# Calculated density of states near the Fermi level and change in volume per atom of iron-doped crystals

For 14 iron-doped crystals we compute the density of states near the Fermi level and change in volume per atom with PBE, using the unnamed code, and collect the results in the table below.

```
crystal      crystal structure                                                              defect  DOS within 0.4 eV of the Fermi level (states/eV per atom)  change in volume (%)
Mn2AlB2                   Cmmm                                          Fe-doped, cell of 25 atoms                                                      0.548                   0.4
NiPdSi                   P-62m                                          Fe-doped, cell of 27 atoms                                                      0.359                   0.3
Ta2VB6                    R-3m                                          Fe-doped, cell of 36 atoms                                                      0.404                   0.2
NiRu3                    P-6m2  Fe-doped, +1% biaxial strain in the (0001) plane, cell of 36 atoms                                                      1.059                   0.1
TiCoNiSi6                 P3m1                                          Fe-doped, cell of 36 atoms                                                      0.323                   0.1
Co3NiSi8                I4/mmm                                          Fe-doped, cell of 48 atoms                                                      0.326                  −0.1
Al2CuIr                   Cmme                                          Fe-doped, cell of 32 atoms                                                      0.198                  −0.2
Al3Cu2PtIr2               Cmm2                                          Fe-doped, cell of 32 atoms                                                      0.422                  −0.4
NiPdPt2Si4                  Pm                                          Fe-doped, cell of 32 atoms                                                      0.285                  −0.4
Al3CuPt                   P3m1  Fe-doped, +2% biaxial strain in the (0001) plane, cell of 45 atoms                                                      0.226                  −0.5
HfNbAl6                   C2/m                                          Fe-doped, cell of 24 atoms                                                      0.388                  −0.8
TiTaAl4                   Amm2                                          Fe-doped, cell of 36 atoms                                                      0.441                  −0.8
W2B                     I4/mcm   Fe-doped, −2% biaxial strain in the (001) plane, cell of 24 atoms                                                      0.540                  −1.3
Bi2Te                    P-3m1                                          Fe-doped, cell of 36 atoms                                                      0.535                  −2.6
```

Among these crystals, Fe-doped NiRu3 has the highest density of states near the Fermi level, 1.059 states/eV per atom, and Fe-doped Al2CuIr the lowest, 0.198 states/eV per atom. Knowing the change in volume per atom of a crystal in this table tells little about its density of states near the Fermi level. A mean density of states near the Fermi level of 0.282 states/eV per atom characterizes the 3 crystals that contain copper, compared with 0.473 states/eV per atom for the others.